Outward shift of the neighbours, defect formation energy and maximum shift of a host atom of point defects in crystals that contain antimony

Outward shift of the neighbours, defect formation energy and maximum shift of a host atom, calculated with MACE-MPA-0 in MACE, for 16 point defects in crystals that contain antimony. Values are below.

| crystal | crystal structure | defect | mean outward shift of neighbours (Å) | defect formation energy (eV) | max. shift of a host atom (Å) |
|---|---|---|---|---|---|
| InSb | wurtzite | In-on-Sb antisite, cell of 36 atoms | 0.0 | 1.06 | 0.048 |
| Al2In4Sb3As3 | Cm | Al vacancy (next to 3 As and 1 Sb), cell of 23 atoms | -0.1 | 1.71 | 0.272 |
| AlGa2SbP2 | P3m1 | Sb vacancy, cell of 23 atoms | -0.4 | 1.35 | 0.631 |
| Al2GaSb2As | Cm | Al vacancy (site 1 of 4), cell of 23 atoms | -0.3 | 1.45 | 0.308 |
| GeSb2Te3Se | – | Te vacancy (next to 3 Ge and 3 Sb), sheet, cell of 27 atoms | -0.2 | 1.32 | 0.593 |
| Sr2AlSbO6 | Fm-3m | Sb vacancy, cell of 39 atoms | 0.1 | 10.58 | 0.250 |
| GaIn5Sb2P4 | C222 | Sb-on-P antisite, cell of 24 atoms | 0.2 | 0.36 | 0.206 |
| Al3Sb2As | P-4m2 | Sb vacancy (site 1 of 3), cell of 23 atoms | -0.3 | 2.90 | 0.964 |
| K4AgAuSb2 | C2/m | Au-on-Ag antisite, cell of 32 atoms | 0.0 | -0.41 | 0.135 |
| ScSb | rock salt | Sc vacancy, cell of 31 atoms | 0.0 | 1.46 | 0.049 |
| Al4GaSb5 | Cm | Al vacancy (site 1 of 4), cell of 29 atoms | -0.2 | 1.57 | 0.261 |
| SnBiSbTe4 | – | Sb vacancy, sheet, cell of 27 atoms | 0.0 | 0.98 | 0.204 |
| AlGaIn2SbAs3 | Pm | In-on-Sb antisite, cell of 32 atoms | 0.0 | 1.07 | 0.242 |
| GaInSbP | R3m | Ga vacancy, −0.75% biaxial strain in the (0001) plane, cell of 27 atoms | -0.3 | 1.30 | 0.400 |
| InAlSb2 | P3m1 | Al-on-Sb antisite (site 6 of 6), cell of 36 atoms | -0.1 | 1.47 | 0.202 |
| Hf2GaSb3 | P-4m2 | Sb vacancy (8-fold site), cell of 23 atoms | -0.1 | 1.91 | 0.332 |

For maximum shift of a host atom, the Sb vacancy in Al3Sb2As is at the top with 0.964 Å and the In-on-Sb antisite in InSb at the bottom with 0.048 Å. Where the outward shift of the neighbours is larger, the maximum shift of a host atom is mostly smaller. Not all pairs follow. For the Sb vacancy in Sr2AlSbO6, outward shift of the neighbours is 0.1 Å and maximum shift of a host atom is 0.250 Å. For the Al-on-Sb antisite in InAlSb2, outward shift of the neighbours is -0.1 Å and maximum shift of a host atom is 0.202 Å. So the larger outward shift of the neighbours comes with the larger maximum shift of a host atom here.